Crystals of four elements: calculated Young's modulus, elastic constant C12 and mean nearest-neighbour distance

The following table gathers calculated values of the Young's modulus, elastic constant C12 and mean nearest-neighbour distance for 10 crystals of four elements. All of them come from PBE calculations carried out in VASP 6.6.1.

\begin{tabular}{lrrrr}
\hline
crystal & structure & Young's modulus (GPa) & C12 (GPa) & mean nearest-neighbour distance (Å) \\
\hline
LiPdClO6 & P312 & 73 & 97.48 & 1.8040 \\
Al2Ga2PN3 & P3m1 & 199 & 86.30 & 1.9988 \\
HfTiPb2O6 & Fm-3m & 182 & 105.82 & 2.1631 \\
ScAlInN3 & P-3m1 & 307 & 124.51 & 2.1968 \\
CeNi2SiGe & I4mm & 140 & 76.98 & 2.4895 \\
ZnHgSiTe4 & I-4 & 35 & 12.64 & 2.6177 \\
Ga2In3Sb4As & R3m & 51 & 32.54 & 2.7046 \\
Ca2ZnCdS4 & P4/mmm & 90 & 34.01 & 2.7721 \\
CsRbSnBr6 & F-43m & 11 & 6.32 & 2.9393 \\
K2Ca2BiAs & P4mm & 25 & 3.69 & 3.2035 \\
\hline
\end{tabular}

Of the crystals in the table, K2Ca2BiAs has the largest mean nearest-neighbour distance, at 3.2035 Å, and LiPdClO6 the smallest, at 1.8040 Å. As a rule, crystals with a higher elastic constant C12 tend to have a smaller mean nearest-neighbour distance, though the tendency is not strict. The tendency breaks down for ScAlInN3 and LiPdClO6: ScAlInN3 has the higher elastic constant C12 of the two (124.51 GPa against 97.48 GPa), yet its mean nearest-neighbour distance (2.1968 Å) is larger than that of LiPdClO6 (1.8040 Å).